Calculated minimum optical phonon frequency, longitudinal speed of sound and Young's modulus of crystals that contain platinum

The table below lists the minimum optical phonon frequency, longitudinal speed of sound and Young's modulus of 15 crystals that contain platinum, calculated with PET-OMat-S in UPET.

| crystal | structure | min. optical phonon at Γ (cm⁻¹) | longitudinal speed of sound (km/s) | Young's modulus (GPa) |
|---|---|---|---|---|
| CuPtSn2 | P-3m1 | 94 | 3.5 | 64.1 |
| TaTlPt | half-Heusler | 128 | 3.8 | 142.4 |
| AuPt7 | Fm-3m | 74 | 3.8 | 125.1 |
| PdPtSi2 | P4/mmm | 48 | 4.2 | 19.9 |
| CoCuPt2 | R3m | 52 | 4.5 | 213.4 |
| FeNi2Pt | P-3m1 | 66 | 4.9 | 192.1 |
| NbNiPt | Imm2 | 129 | 5.0 | 224.9 |
| FeNi2Pt | R3m | 71 | 5.0 | 224.1 |
| Pt2WSi3 | Pmc2_1 | 46 | 5.0 | 229.6 |
| Co3Ni4Pt | P2/m | 122 | 5.3 | 243.4 |
| MnFeNi5Pt | Pmmm | 117 | 5.4 | 234.5 |
| Mn5Co4Pt | P4/mmm | 69 | 5.7 | 214.0 |
| Al6CoPtRh4 | P4/mmm | 52 | 5.7 | 192.2 |
| Ti2PtSi2 | P4/mbm | 68 | 6.0 | 227.8 |
| Co3PtSi4 | Pm | 112 | 6.1 | 217.3 |

- NbNiPt shows the highest minimum optical phonon frequency, 129 cm⁻¹, whereas Pt2WSi3 shows the lowest, 46 cm⁻¹.
- Comparing the Young's modulus with the minimum optical phonon frequency across the table reveals no clear pattern.
- A similar Young's modulus does not imply a similar minimum optical phonon frequency: NbNiPt (224.9 GPa) and Ti2PtSi2 (227.8 GPa) have values of the minimum optical phonon frequency of 129 cm⁻¹ and 68 cm⁻¹.